### Point defects in crystals that contain magnesium: maximum gap near the Fermi level and maximum atomic spin moment

Each row gives one of 8 point defects in crystals that contain magnesium. The columns hold the maximum gap near the Fermi level and maximum atomic spin moment, as calculated with PBE in CP2K. The geometries used here come from an earlier relaxation with LDA.

| crystal | crystal structure | defect | max. gap near the Fermi level (eV) | max. spin moment of an atom (μB) |
|---|---|---|---|---|
| Mg3ZnO4 | R-3m | Mg vacancy (site 1 of 2), cell of 31 atoms | 3.668 | 0.013 |
| Mg2NbAlO6 | R3 | Ge-doped, cell of 40 atoms | 3.473 | 0.263 |
| Mg2TiGeO6 | R3 | Mg vacancy (site 1 of 2), cell of 39 atoms | 3.257 | 0.248 |
| MgSiN2 | Pna2_1 | C-doped, cell of 32 atoms | 3.163 | 0.675 |
| Mg2SiGeO6 | R3 | Cu-doped, cell of 40 atoms | 2.881 | 0.645 |
| Mg2SiGeN4 | Pc | N vacancy (site 4 of 4), cell of 31 atoms | 1.932 | 0.413 |
| MgZnO2 | P-4m2 | Mg vacancy, cell of 31 atoms | 1.901 | 0.337 |
| MgGeN2 | Pna2_1 | C-doped, cell of 32 atoms | 1.868 | 0.761 |

- A larger maximum atomic spin moment usually goes with a smaller maximum gap near the Fermi level here. This is a tendency, not a strict rule.
- C-doped MgSiN2 has a larger maximum atomic spin moment than the Mg vacancy in MgZnO2, at 0.675 μB against 0.337 μB. Yet its maximum gap near the Fermi level is larger, at 3.163 eV against 1.901 eV.
- The mean maximum atomic spin moment is 0.301 μB for the 5 crystals that contain oxygen. It is 0.616 μB for the remaining ones.
- C-doped MgGeN2 has the largest maximum atomic spin moment in the table, at 0.761 μB. The Mg vacancy in Mg3ZnO4 has the smallest, at 0.013 μB.